**Density and volume per atom of crystals that contain erbium**

The table below lists the density and volume per atom of 14 crystals that contain erbium, calculated with PBE in VASP.

| crystal | density (g/cm³) | volume per atom (Å³) |
|---|---|---|
| ErH (NiAs type) | 9.2 | 15.16 |
| BaErB4 (R3m) | 5.7 | 17.00 |
| ErInC (P4/mmm) | 8.7 | 18.70 |
| ErCl (CsCl type) | 7.7 | 21.77 |
| ErCl (P4/mmm) | 7.4 | 22.63 |
| ErSc2Sb3 (R-3m) | 6.2 | 27.95 |
| NaErBr4 (P4/mmm) | 4.8 | 29.65 |
| Er3H (ReO3 type) | 6.9 | 30.22 |
| Er4Br (I4/mmm) | 7.6 | 32.69 |
| Sr4Er (R-3m) | 3.1 | 56.25 |
| Sr4Er (P-43m) | 3.0 | 56.72 |
| Ba4Er (I4/mmm) | 4.2 | 57.01 |
| Ba4Er (R3m) | 4.1 | 57.66 |
| Ba4Er (Fd-3m) | 4.0 | 60.05 |

The volume per atom and the density show a broad tendency to run in opposite directions. Crystals with a larger volume per atom mostly have a lower density. A counterexample is provided by Er4Br and BaErB4. The former has the larger volume per atom, 32.69 Å³ as opposed to 17.00 Å³, but the higher density, 7.6 g/cm³ as opposed to 5.7 g/cm³.

Although the atoms of Er4Br occupy more volume than those of BaErB4, Er4Br has the higher density. This follows entirely from the mean atomic mass, which is 150 u for Er4Br and 58 u for BaErB4. The 4 crystals that contain barium have a mean volume per atom of 47.93 Å³, compared with 31.17 Å³ for the remaining ones. It is usual for PBE to give slightly larger volumes than measurement, and therefore slightly lower densities.